# Work function and surface energy of films that contain titanium from calculation

For 7 films that contain titanium, the table reports work function and surface energy. All entries come from PBEsol calculations run in Quantum ESPRESSO.

| crystal | crystal structure | film | work function (eV) | surface energy (J/m²) |
|---|---|---|---|---|
| HfTiCN(11-20) | R-3m | 6.3 Å | 3.46 | 3.380 |
| HfTiN2(100) | C2/m | 13.9 Å | 3.50 | 2.906 |
| ZrTi(10-10) | P-3m1 | 7.9 Å | 3.88 | 1.878 |
| TiSi(100) | Cmmm | 5.4 Å | 4.00 | 1.835 |
| TiAl3(100) | I4/mmm | 7.6 Å | 4.41 | 2.002 |
| TiCo3(111) | Cu3Au type | 6.1 Å | 4.94 | 2.637 |
| Ti2O3(100) | Pnma | 15.6 Å | 5.08 | 1.569 |

Ti2O3(100) has the largest work function in the table, at 5.08 eV, and HfTiCN(11-20) the smallest, at 3.46 eV. Crystals with a larger work function mostly have a lower surface energy, though there are exceptions. For TiCo3(111) (work function 4.94 eV, surface energy 2.637 J/m²) and ZrTi(10-10) (work function 3.88 eV, surface energy 1.878 J/m²), the tendency fails: the larger work function belongs to TiCo3(111), yet its surface energy is higher.